**Computed values of work function and density of states near the Fermi level, films that contain hafnium**

For 7 films that contain hafnium, we calculated the work function and density of states near the Fermi level with revPBE, using SIESTA 5.4.2. The results are collected in the following table. All calculations start from structures relaxed beforehand with PBEsol.

| crystal | crystal structure | film | work function (eV) | DOS within 0.2 eV of the Fermi level (states/eV per atom) |
|---|---|---|---|---|
| HfTa2C3(10-10) | P-3m1 | 11.0 Å | 3.950 | 0.3 |
| Hf2NbN3(001) | Immm | 19.0 Å | 2.839 | 0.4 |
| Hf4CN3(11-20) | R-3m | 6.4 Å | 2.842 | 0.4 |
| ZrHfTiN3(010) | Imm2 | 8.9 Å | 1.930 | 0.4 |
| ZrHfN2(11-20) | P-6m2 | 7.9 Å | 3.142 | 0.5 |
| HfTa2O6(100) | I4/mmm | 5.3 Å | 2.563 | 0.6 |
| Hf3TiN2(010) | Amm2 | 11.2 Å | 2.945 | 0.8 |

HfTa2C3(10-10) has the largest work function of all entries (3.950 eV), while ZrHfTiN3(010) has the smallest (1.930 eV). In this table, the density of states near the Fermi level and the work function show no clear relation.